# The density and volume per atom of crystals of space group I4/mmm compared

Here we look at 16 crystals of space group I4/mmm. Their density and volume per atom, given in the table, come from calculations with PBE carried out in VASP.

| crystal | density (g/cm³) | volume per atom (Å³) |
|---|---|---|
| Na2P | 1.98 | 21.51 |
| Na3TlCl4 | 3.20 | 26.96 |
| Sr5P2 | 3.42 | 34.74 |
| TiH2 | 3.84 | 7.19 |
| LiAg2Si2 | 4.95 | 18.70 |
| HfH6 | 5.02 | 8.72 |
| SrSn3Te4 | 5.76 | 34.39 |
| Ge2Sb3O | 5.88 | 24.80 |
| La | 6.29 | 36.69 |
| PbAs3 | 7.79 | 23.01 |
| LaNb2N2 | 7.91 | 14.82 |
| Hg3Te | 9.72 | 31.13 |
| BiH | 10.01 | 17.42 |
| TiTl2 | 10.68 | 23.66 |
| Pd4Pt | 12.58 | 16.39 |
| Ta3Cu | 14.82 | 16.98 |

The volume per atom ranges from 7.19 Å³ for TiH2 up to 36.69 Å³ for La. If we compare the density with the volume per atom, no clear pattern emerges from these crystals.

The relation we need is simple. Density is the mean atomic mass divided by the volume per atom, and when these are expressed in u and Å³, the factor 1.6605 converts the quotient into g/cm³. Among the crystals, 3 contain hydrogen. Their mean volume per atom is 11.11 Å³, against 24.91 Å³ for the others.